The table lists the effective electron mass, band gap and longitudinal speed of sound of 6 crystals with the half-Heusler structure, calculated with PBEsol in GPAW.

```
crystal  electron mass (mₑ)  band gap (eV)  longitudinal speed of sound (km/s)
TiCoAs                2.749          1.367                                6.64
HfPtSi                1.016          1.281                                4.72
TiFeTe                0.660          0.986                                5.90
HfNiSi                0.616          0.721                                5.60
TiCoP                 0.592          1.410                                7.76
LiZnSb                0.058          0.756                                4.10
```

Crystals with a higher longitudinal speed of sound mostly have a larger band gap as well. The tendency fails for TiFeTe and HfPtSi. Although TiFeTe has the higher longitudinal speed of sound, 5.90 km/s against 4.72 km/s, its band gap of 0.986 eV is smaller than the 1.281 eV of HfPtSi. TiCoP has the highest longitudinal speed of sound, 7.76 km/s, while LiZnSb has the lowest, 4.10 km/s. Of the crystals listed, 3 contain titanium. Their mean longitudinal speed of sound is 6.77 km/s, while that of the others is 4.81 km/s.